# A worked example: lattice parameter a and minimum direct gap in crystals with the fluorite structure

We calculated the lattice parameter a and minimum direct gap of 10 crystals with the fluorite structure with rSCAN, running the calculations in VASP. The table gathers the results. The mean atomic mass in the table is not a result of the calculations. It follows directly from the chemical formula.

| crystal | a (Å) | minimum direct gap (eV) | mean atomic mass (u) |
|---|---|---|---|
| PbCl2 | 6.959 | 4.5 | 92.7 |
| HgF2 | 5.553 | 1.5 | 79.5 |
| BaCl2 | 7.322 | 6.1 | 69.4 |
| SrCl2 | 6.983 | 6.0 | 52.8 |
| CdF2 | 5.393 | 4.2 | 50.1 |
| CaCl2 | 6.685 | 5.3 | 37.0 |
| TiO2 | 4.794 | 2.2 | 26.6 |
| CaF2 | 5.436 | 8.2 | 26.0 |
| MgF2 | 4.893 | 8.1 | 20.8 |
| SiO2 | 4.526 | 2.7 | 20.0 |

Start by finding the ends of the range. BaCl2 has the largest lattice parameter a in the table, 7.322 Å, and SiO2 has the smallest lattice parameter a, 4.526 Å. Sort the rows by lattice parameter a and the mean atomic mass mostly climbs along with it, so a larger lattice parameter a usually means a higher mean atomic mass. Not every pair follows this rule. BaCl2 has a larger lattice parameter a than PbCl2 (7.322 Å against 6.959 Å), yet its mean atomic mass is lower: 69.4 u against 92.7 u. We can also point to SrCl2 and HgF2 as an exception. The values of lattice parameter a are 6.983 Å and 5.553 Å, so SrCl2 has the larger lattice parameter a. Its mean atomic mass, though, is lower than that of HgF2, with 52.8 u against 79.5 u. Averaged over the 4 crystals that contain chlorine, the lattice parameter a is 6.987 Å, compared with 5.099 Å for the remaining crystals. In CaCl2 6.685 Å, SrCl2 6.983 Å, BaCl2 7.322 Å, a single element is replaced by the next one down its group each time, and the lattice parameter a goes up with each replacement.